Below are 13 crystals of space group P3m1 that contain selenium. For each one, the table gives Debye temperature and lattice parameter a. The values come from MACE-MPA-0+D3(BJ) calculations in MACE 0.3.16.

| crystal | elastic Debye temperature (K) | a (Å) |
|---|---|---|
| BeCdSeS | 282 | 3.8734 |
| Be3Cd3Se5S | 175 | 3.9044 |
| Zn5CdSe2S4 | 280 | 3.9202 |
| Zn2Cd4SeS5 | 205 | 4.0420 |
| Mg3ZnSe4 | 252 | 4.1516 |
| ZnHgSe2 | 167 | 4.1632 |
| Zn2TeSe | 218 | 4.1660 |
| MgZnCdSe3 | 210 | 4.1778 |
| Zn2Cd2TeSe2S | 199 | 4.1856 |
| Cd4Hg2SeS5 | 164 | 4.1988 |
| Hg3SeS2 | 136 | 4.2456 |
| Mg3Cd3Se5S | 199 | 4.2473 |
| CdHgSeS | 146 | 4.2607 |

Sort the crystals by lattice parameter a. The Debye temperature then mostly falls along the list. So a larger lattice parameter a tends to go with a lower Debye temperature. The tendency does not hold for Zn2TeSe and Be3Cd3Se5S. The lattice parameter a is 4.1660 Å for Zn2TeSe and 3.9044 Å for Be3Cd3Se5S. The Debye temperature is 218 K for Zn2TeSe and 175 K for Be3Cd3Se5S, so higher for Zn2TeSe. Consider the 4 crystals that contain mercury. On average their Debye temperature is 153 K. The remaining crystals average 224 K.